This table gives calculated values of the minimum direct gap and energy above the bulk for 13 sheets that contain selenium. All calculations were carried out with r2SCAN+D3(BJ) in VASP.

| crystal | form | minimum direct gap (eV) | energy above the bulk (J/m²) |
|---|---|---|---|
| Ga3In3Te4Se2 | single layer | 1.753 | 0.228 |
| SiSeS | 3 layers | 1.355 | 0.346 |
| Zr2Hf3SeS9 | single layer | 1.397 | 0.327 |
| AlIn2Se3 | 2 layers | 2.014 | 0.251 |
| Pt4Se7S | single layer | 1.705 | 0.424 |
| Nb3ReSe8 | single layer | 0.453 | 0.426 |
| TiPt2Se4S2 | single layer | 0.912 | 0.405 |
| Mo4Se5S3 | 2 layers | 1.554 | 0.443 |
| AlSe | single layer | 3.037 | 0.224 |
| CdPSe3 | 2 layers | 2.083 | 0.289 |
| Ga2Se5 | 2 layers | 1.797 | 0.300 |
| Nb2SeS3Br4 | single layer | 1.704 | 0.258 |
| TiSn2Se3S3 | single layer | 0.865 | 0.305 |

If the crystals are compared in pairs, the one with the higher energy above the bulk usually has the smaller minimum direct gap. Pt4Se7S and TiSn2Se3S3 go against this tendency. The energy above the bulk is higher for Pt4Se7S (0.424 J/m²) than for TiSn2Se3S3 (0.305 J/m²), whereas the minimum direct gap of Pt4Se7S, 1.705 eV, is larger than that of TiSn2Se3S3, 0.865 eV.